The table below gives the lattice parameter b and volume per atom of 16 crystals of space group P2_1/m that contain silicon. All values were calculated with PET-MAD-S 1.6 in UPET.

| crystal | b (Å) | volume per atom (Å³) |
|---|---|---|
| Si2GeSn | 4.087 | 24.25 |
| SiGe2P4 | 3.753 | 22.99 |
| Si5Sn | 3.974 | 22.30 |
| Si2GeP4 | 3.707 | 22.24 |
| ZrHfSi2 | 3.710 | 17.31 |
| ZrTiSi2 | 3.664 | 16.33 |
| ZrRuSi | 3.767 | 16.03 |
| Pt2SiGe | 3.621 | 15.82 |
| Pt6Si5 | 3.531 | 15.41 |
| HfTaSi4 | 3.598 | 15.32 |
| TiPdSi2 | 3.643 | 14.93 |
| Ti3PtSi4 | 3.682 | 14.85 |
| TiTaSi4 | 3.550 | 14.32 |
| NiPtSiGe | 3.536 | 14.25 |
| TiMoSi4 | 3.575 | 13.93 |
| Ni2SiGe | 3.354 | 12.62 |

No crystal in the table exceeds the lattice parameter b of Si2GeSn, which is 4.087 Å, and none falls below that of Ni2SiGe, which is 3.354 Å. In most cases, the crystals with a larger volume per atom are also those with a larger lattice parameter b. One exception is Si2GeP4. Its volume per atom is larger than that of ZrRuSi (22.24 Å³ against 16.03 Å³), and still its lattice parameter b, at 3.707 Å, is smaller than that of ZrRuSi, at 3.767 Å.